Table of defect formation energy and density of states near the Fermi level for point defects in crystals that contain iridium

Listed are 13 point defects in crystals that contain iridium and their defect formation energy and density of states near the Fermi level. The calculations used r2SCAN and were carried out in VASP.

| crystal | crystal structure | defect | defect formation energy (eV) | DOS within 0.4 eV of the Fermi level (states/eV per atom) |
|---|---|---|---|---|
| Ir4SiGe3 | R3 | Si-on-Ge antisite, cell of 32 atoms | −0.894 | 0.17 |
| Al4CuIr | R-3m | H interstitial, cell of 25 atoms | 0.426 | 0.34 |
| Sc4Ir7Si6 | Im-3m | N interstitial, cell of 35 atoms | 0.799 | 0.36 |
| Zr2PtIr3Si4 | P-4m2 | Zr interstitial, cell of 31 atoms | 4.649 | 0.36 |
| Al4CoIr2 | R-3m | Al interstitial, cell of 29 atoms | −0.399 | 0.42 |
| La2CuIr4Si3 | P-4m2 | O interstitial, cell of 31 atoms | −2.288 | 0.43 |
| HfTiIr2Si4 | Pm | Hf vacancy, cell of 31 atoms | 1.169 | 0.47 |
| IrBiO4 | C2/c | Bi-on-Ir antisite, cell of 36 atoms | 0.047 | 0.49 |
| Ir3W | P6_3/mmc | Ir vacancy, cell of 23 atoms | 2.453 | 0.54 |
| Cu7Ir | P4/mmm | Cu vacancy (site 2 of 4), cell of 31 atoms | 1.201 | 0.56 |
| SrIr2 | cubic Laves | N interstitial, cell of 25 atoms | 0.155 | 0.72 |
| HfIr3 | Cu3Au type | Hf vacancy, cell of 31 atoms | 6.650 | 0.83 |
| AlInIr6 | P4/mmm | Al-on-Ir antisite (next to 4 Al and 8 Ir), cell of 32 atoms | −1.492 | 0.91 |

Sorted by density of states near the Fermi level, the crystals show no orderly pattern in their defect formation energies. Among these crystals, the Hf vacancy in HfIr3 has the highest defect formation energy (6.650 eV) and the O interstitial in La2CuIr4Si3 the lowest defect formation energy (−2.288 eV). The defects are neutral. Their energies are for atoms exchanged with the pure elements.